### Table of work function, mean nearest-neighbour distance, density of states near the Fermi level and layer spacing for sheets that contain tellurium

We calculated the work function, mean nearest-neighbour distance, density of states near the Fermi level and layer spacing of 7 sheets that contain tellurium with PBE+D3(BJ). The calculations were run in GPAW. The results are in the table.

```
crystal                     form  work function (eV)  mean nearest-neighbour distance (Å)  DOS within 0.2 eV of the Fermi level (states/eV per atom)  layer spacing (Å)
SnTeS                   4 layers               5.463                                 2.74                                                        0.3               6.20
B2TeS2     turned 180°, S over S               3.683                                 2.04                                                        0.3              10.02
ZrTe2                   5 layers               4.866                                 2.88                                                        0.3               6.55
VTe2     turned 180°, Te over Te               4.528                                 2.68                                                        0.6               7.38
In2Te3                  3 layers               5.217                                 2.93                                                        0.3               9.38
HfTeSe                  5 layers               4.862                                 2.74                                                        0.2               6.38
HfTe2                   3 layers               4.749                                 2.87                                                        0.3               6.60
```

In2Te3 has the largest mean nearest-neighbour distance in the table, at 2.93 Å. B2TeS2 has the smallest mean nearest-neighbour distance, at 2.04 Å. In most cases, a larger work function goes with a larger mean nearest-neighbour distance. There may be exceptions. Compare SnTeS with ZrTe2. The work function is larger for SnTeS (5.463 eV) than for ZrTe2 (4.866 eV). But the mean nearest-neighbour distance of SnTeS (2.74 Å) is smaller than that of ZrTe2 (2.88 Å).